Listed here are the product of resistivity and mean free path, Fermi velocity and basal-plane Drude plasma energy of 7 crystals of space group R-3m, as obtained from PBE calculations run in SIESTA 5.4.2. The crystal structures had been relaxed with PBEsol before these calculations. One column, the mean atomic mass, comes from the formula rather than from the calculations.

```
crystal  resistivity × mean free path (×10⁻¹⁶ Ω m²)  mean Fermi velocity (×10⁵ m/s)  mean atomic mass (u)  basal-plane Drude plasma energy (eV)
IrRu                                            4.0                           7.061                146.64                                 10.10
NiRu                                            4.6                           3.683                 79.88                                  7.93
AlNiCu2                                         8.4                           4.174                 53.19                                  6.02
AlCu2Pt                                         8.9                           6.407                 87.29                                  7.47
Ti2C                                           12.4                           2.979                 35.91                                  3.98
Y2C                                            17.7                           2.281                 63.27                                  2.91
CaSi2                                          39.8                           4.144                 32.08                                  2.11
```

There is a tendency for the product of resistivity and mean free path to be smaller when the basal-plane Drude plasma energy is higher. One exception is AlCu2Pt. Its basal-plane Drude plasma energy is higher than that of AlNiCu2 (7.47 eV against 6.02 eV), and still its product of resistivity and mean free path, at 8.9 ×10⁻¹⁶ Ω m², is larger than that of AlNiCu2, at 8.4 ×10⁻¹⁶ Ω m². No crystal in the table exceeds the product of resistivity and mean free path of CaSi2, which is 39.8 ×10⁻¹⁶ Ω m², and none falls below that of IrRu, which is 4.0 ×10⁻¹⁶ Ω m².